## Results for crystals of space group P-1: density, minimum direct gap and mean nearest-neighbour distance

For 8 crystals of space group P-1, the density, minimum direct gap and mean nearest-neighbour distance were calculated with the unnamed code at the rVV10 level. The results are given in the table. The column for the mean atomic mass is given by the formula and does not depend on the calculations.

```
crystal,mean atomic mass (u),density (g/cm³),minimum direct gap (eV),mean nearest-neighbour distance (Å)
TeH2C6S2I2,39.97,3.4,0.484,1.531
H12C20S,8.62,1.4,0.803,1.183
As2H2C9S2Cl2,23.23,2.4,0.860,1.468
H12C22SN2O2,9.45,1.6,0.954,1.207
Te4H6C13,29.24,3.0,1.200,1.356
AsH2C8SF3,17.47,2.3,1.325,1.360
H11C16N3,8.18,1.4,1.758,1.167
HgH4C3Br2N,37.68,4.1,2.316,1.541
```

A larger mean nearest-neighbour distance is, in most cases, accompanied by a higher density. As2H2C9S2Cl2 goes against this: its mean nearest-neighbour distance is larger than that of Te4H6C13 (1.468 Å against 1.356 Å), yet its density is lower (2.4 g/cm³ against 3.0 g/cm³). The extremes of the mean nearest-neighbour distance are given by HgH4C3Br2N with 1.541 Å at the upper end and by H11C16N3 with 1.167 Å at the lower end.